### Table of refractive index and band gap for crystals that contain oxygen

I ran r2SCAN+D3(BJ)-ATM calculations in the unnamed code on 14 crystals that contain oxygen to get their refractive index and band gap. The table gives the results. The geometries come from an earlier relaxation with r2SCAN. I did not calculate the mean atomic mass. It comes from the chemical formula alone.

| crystal | long-wavelength refractive index | mean atomic mass (u) | band gap (eV) |
|---|---|---|---|
| BaCdSO (Cmcm) | 2.23 | 74.45 | 2.2 |
| ZrHf3O8 (P1) | 2.19 | 62.89 | 4.7 |
| BaZnSO (Cmcm) | 2.18 | 62.69 | 2.7 |
| LuYO3 (C2/m) | 2.04 | 62.37 | 4.7 |
| ZrHfO4 (Pc) | 2.21 | 55.62 | 4.5 |
| MgHfIn2O6 (P-3m1) | 2.09 | 52.84 | 1.9 |
| YCuO2 (R-3m) | 2.15 | 46.11 | 2.9 |
| In2SiGeO7 (Cm) | 1.84 | 40.21 | 3.2 |
| TiGeO4 (Cmmm) | 2.32 | 30.75 | 1.7 |
| MgZnO2 (Pmc2_1) | 1.84 | 30.42 | 2.7 |
| SiGeO4 (P2) | 1.62 | 27.45 | 5.1 |
| Ti2SiGeO8 (C2) | 1.60 | 27.04 | 4.6 |
| TiSi2GeO8 (C2) | 1.60 | 25.39 | 5.0 |
| TiSiO4 (Cmmm) | 2.27 | 23.32 | 1.5 |

As a rule, a larger band gap goes with a lower refractive index in this table. ZrHf3O8 does not fit this: its band gap is larger than that of MgZnO2 (4.7 eV against 2.7 eV), yet its refractive index is higher (2.19 against 1.84). I get a mean refractive index of 1.79 for the 5 crystals that contain silicon and 2.14 for the remaining ones. Calculations like these do not show whether all of these crystals can be made, and some of them exist only on paper.